### Calculated maximum atomic spin moment and degree of spin polarisation near the Fermi level for crystals of the CsCl type

This table covers 10 crystals of the CsCl type. Its columns hold the maximum atomic spin moment and degree of spin polarisation near the Fermi level, which we obtain from SCAN calculations in GPAW.

```
crystal	max. spin moment of an atom (μB)	degree of spin polarisation (%)
TiAu	0.7	11.6
FeCo	3.1	18.1
RhRu	1.3	27.2
HfV	2.0	55.0
ZrV	2.0	55.2
MnRh	3.6	69.2
FePt	3.2	72.5
FePd	3.3	75.0
FeNi	3.1	76.6
FeRh	3.4	80.9
```

FeRh has the highest degree of spin polarisation near the Fermi level in the table, 80.9 %, and TiAu has the lowest degree of spin polarisation near the Fermi level, 11.6 %. The degree of spin polarisation near the Fermi level and the maximum atomic spin moment mostly go up together in this table. FeNi and MnRh break the tendency. The degree of spin polarisation near the Fermi level is higher for FeNi (76.6 %, against 69.2 %), while the maximum atomic spin moment is smaller for FeNi (3.1 μB, against 3.6 μB). Another exception appears when we compare HfV with FeCo. Although HfV shows the higher degree of spin polarisation near the Fermi level (55.0 % against 18.1 % for FeCo), its maximum atomic spin moment is smaller, with 2.0 μB against 3.1 μB.